This table reports the outward shift of the neighbours and maximum shift of a host atom of 17 point defects in crystals that contain phosphorus, calculated with PBE using VASP.

```
crystal,crystal structure,defect,mean outward shift of neighbours (Å),max. shift of a host atom (Å)
K2NaGaP2,Ibam,"Ga-on-P antisite, cell of 24 atoms",-0.005,0.16
LaZnPO,P4/nmm,"O vacancy, −2.4% biaxial strain in the (001) plane, cell of 31 atoms",0.122,0.14
AlBSbP,Pmm2,"Al vacancy, cell of 31 atoms",-0.187,0.32
Al3As2P,P3m1,"Al vacancy (site 1 of 6), cell of 35 atoms",-0.014,0.24
GaInAsP,R3m,"In-on-As antisite, cell of 28 atoms",0.121,0.13
Al4As3P,Cm,"Al-on-P antisite (site 2 of 2), cell of 32 atoms",0.156,0.18
Al2InP3,P3m1,"Al-on-P antisite (next to 1 Al and 3 In), cell of 24 atoms",0.104,0.28
Ga2InSb2P,P3m1,"Ga vacancy (next to 3 P and 1 Sb), cell of 23 atoms",-0.527,2.20
Al2Ga2As3P,P3m1,"As vacancy (next to 1 Al and 3 Ga), cell of 31 atoms",-0.126,0.20
Al2Ga3P3N2,R3m,"Ga-on-Al antisite (next to 1 N), cell of 30 atoms",0.026,0.03
B3PN2,Cm,"B-on-P antisite (site 2 of 2), cell of 36 atoms",-0.147,0.24
TaNbP2,Imm2,"Nb-on-P antisite (next to 2 Nb and 4 Ta), cell of 36 atoms",0.124,0.24
Si2AsP,–,"As-on-P antisite (site 1 of 3), sheet, cell of 36 atoms",0.025,0.05
Al5Sb2P3,R3m,"Al-on-Sb antisite (site 2 of 2), cell of 40 atoms",-0.076,0.14
Al4AsP3,R3m,"Al-on-P antisite (site 2 of 3), cell of 32 atoms",0.154,0.20
Al2GaP3,P3m1,"Al-on-P antisite (next to 4 Al), cell of 24 atoms",0.157,0.20
In2AsP,R3m,"In-on-P antisite, +3% biaxial strain in the (0001) plane, cell of 28 atoms",0.232,0.45
```

With 0.232 Å, the In-on-P antisite in In2AsP shows the largest outward shift of the neighbours in the table, while the smallest outward shift of the neighbours, −0.527 Å, belongs to the Ga vacancy in Ga2InSb2P. Within this set, the outward shift of the neighbours does not follow the maximum shift of a host atom in any obvious way. Averaged over the 3 entries that contain antimony, the outward shift of the neighbours is −0.263 Å, whereas the remaining crystals average 0.066 Å.